For this exercise we took 9 crystals of four elements and calculated their density, mean nearest-neighbour distance and minimum optical phonon frequency with SevenNet-0, using SevenNet 0.13.0. The results are in the table.

```
crystal     structure  density (g/cm³)  mean nearest-neighbour distance (Å)  min. optical phonon at Γ (cm⁻¹)
Hf2VCN2         P-3m1            11.16                                 2.21                             91.7
Ni2PdIrGe4         Pm             9.79                                 2.41                             59.7
PdPtPI           P3m1             9.59                                 2.58                            -32.5
Co2As2PCl        P2_1             6.17                                 2.29                             81.7
LaAl2BiO6       P-3m1             6.15                                 1.98                             70.5
Sr3HfTi2O9     P4/mmm             5.82                                 2.14                           -195.5
ScAlIn2O4       P-3m1             5.48                                 2.12                             22.1
La2YScO6        P-3m1             5.11                                 2.30                           -171.9
YSc2InO6          R32             5.04                                 2.10                           -175.0
```

Next we compared the minimum optical phonon frequency with the density. Crystals with a higher minimum optical phonon frequency mostly had a higher density as well, though not in every case. Not all crystals followed this. Compared with Ni2PdIrGe4, Co2As2PCl had a higher minimum optical phonon frequency, 81.7 cm⁻¹ against 59.7 cm⁻¹, and still a lower density, 6.17 g/cm³ against 9.79 g/cm³. The minimum optical phonon frequency was highest for Hf2VCN2 at 91.7 cm⁻¹ and lowest for Sr3HfTi2O9 at -195.5 cm⁻¹. It was also useful to average by group. For the 5 crystals that contain oxygen, the mean minimum optical phonon frequency came to -90.0 cm⁻¹, compared with 50.2 cm⁻¹ for the remaining crystals.

We listed imaginary frequencies as negative numbers in this table. Wherever one appeared, the structure was not stable in the form we had computed.